**Crystals that contain vanadium compared by mean nearest-neighbour distance, formation energy and density of states near the Fermi level**

For a first look at crystals that contain vanadium, the table shows the mean nearest-neighbour distance, formation energy and density of states near the Fermi level of 10 of them, as calculated with PBE in Quantum ESPRESSO.

| crystal | mean nearest-neighbour distance (Å) | formation energy (eV/atom) | DOS within 0.2 eV of the Fermi level (states/eV per atom) |
|---|---|---|---|
| VPt3 (Cu3Au type) | 2.768 | -0.45 | 1.132 |
| V2AlCu (P3m1) | 2.638 | 0.04 | 1.044 |
| V2Mo (cubic Laves) | 2.619 | 0.01 | 0.631 |
| VMoP2 (P3m1) | 2.413 | -0.75 | 0.557 |
| VPbSeO2 (P4/mmm) | 2.262 | -1.18 | 0.364 |
| Ta2VN3 (P-6) | 2.061 | -1.08 | 0.193 |
| V3CrO6 (R3) | 1.980 | -2.15 | 1.037 |
| VH (rock salt) | 1.971 | -0.17 | 0.804 |
| VO2 (P4_2/mnm) | 1.923 | -2.36 | 0.513 |
| TiV3O6 (R3m) | 1.772 | -2.14 | 0.395 |

- Crystals with a larger mean nearest-neighbour distance mostly have a higher formation energy as well.
- Here is one case that does not fit: the mean nearest-neighbour distance is 2.262 Å for VPbSeO2 and 1.971 Å for VH, while the formation energy is -1.18 eV/atom for VPbSeO2 and -0.17 eV/atom for VH, so VPbSeO2 has the lower formation energy of the two.
- VPt3 and V2Mo are another exception: VPt3 has the larger mean nearest-neighbour distance (2.768 Å against 2.619 Å), yet its formation energy is lower than that of V2Mo (-0.45 eV/atom against 0.01 eV/atom).
- A similar mean nearest-neighbour distance does not mean a similar formation energy: V3CrO6 and VH have 1.980 Å and 1.971 Å, but -2.15 eV/atom and -0.17 eV/atom.